Computed minimum direct gap, ionisation energy and electron affinity for films that contain tin

I calculated the minimum direct gap, ionisation energy and electron affinity of 11 films that contain tin with r2SCAN in VASP and list the results in the table below. The geometries come from an earlier relaxation with PBEsol, not from the method used for the properties.

| crystal | crystal structure | film | minimum direct gap (eV) | ionisation energy (eV) | electron affinity (eV) |
|---|---|---|---|---|---|
| GeSnO4(010) | P2_1/c | 9.8 Å | 1.73 | 8.045 | 6.3 |
| SnO2(100) | rutile | 9.5 Å | 2.23 | 8.461 | 6.3 |
| ZnSnSb2(110) | I-42d | 8.9 Å | 0.76 | 4.677 | 4.5 |
| GeSnTeS(11-20) | R3m | 6.2 Å | 0.49 | 4.549 | 4.1 |
| Sn2Sb2Te5(010) | Cm | 12.4 Å | 0.55 | 4.504 | 4.0 |
| GeSnN2(010) | Ima2 | 11.5 Å | 1.27 | 4.591 | 3.8 |
| SnPbTe2(110) | – | 10 Å, Sn at the surface | 0.33 | 4.048 | 3.7 |
| Na4SnS4(001) | P-42_1c | 6.9 Å | 2.63 | 6.196 | 3.6 |
| SnPbSeS(11-20) | R3m | 8.4 Å | 1.25 | 4.605 | 3.5 |
| Ge3Sn(010) | P2_1/m | 8.2 Å, H-capped | 1.44 | 4.819 | 3.4 |
| SnC(110) | zinc blende | 5.3 Å, H-capped | 2.84 | 4.834 | 2.3 |

The minimum direct gap ranges from 0.33 eV for SnPbTe2(110) to 2.84 eV for SnC(110). A larger minimum direct gap mostly goes along with a higher ionisation energy in this set.

An exception is found for GeSnN2(010) and ZnSnSb2(110): the minimum direct gap of GeSnN2(010) is larger (1.27 eV against 0.76 eV), yet its ionisation energy is lower (4.591 eV against 4.677 eV). SnC(110) is a further exception: its minimum direct gap is larger than that of GeSnO4(010) (2.84 eV against 1.73 eV), yet its ionisation energy is lower than that of GeSnO4(010) (4.834 eV against 8.045 eV). I find a mean minimum direct gap of 0.46 eV for the 3 crystals that contain tellurium, and of 1.77 eV for all others.